This entry covers 8 crystals that contain selenium. Their band gap and maximum zone-centre phonon frequency without LO shift were calculated with PBEsol, using VASP.

| crystal | structure | band gap (eV) | max. phonon at Γ, no LO shift (cm⁻¹) |
|---|---|---|---|
| NaLaSe2 | R-3m | 2.048 | 177.3 |
| Cs5NaSe3 | P-62m | 1.194 | 225.6 |
| ZnCd2Se3 | I-4m2 | 0.616 | 205.1 |
| Ta2Se5 | Pmmn | 0.488 | 344.8 |
| Cd4TeSe2S | P3m1 | 0.000 | 267.6 |
| Hg5TeSe4 | I-4m2 | 0.000 | 163.7 |
| Li2CrSe2 | P-4m2 | 0.000 | 395.6 |
| Pd2TeSe3 | P2_1 | 0.000 | 192.8 |

Knowing the band gap of a crystal in this table says little about its maximum zone-centre phonon frequency without LO shift. Split the table into the 3 crystals that contain tellurium and the rest. The mean band gap is 0.000 eV for the first group and 0.869 eV for the second.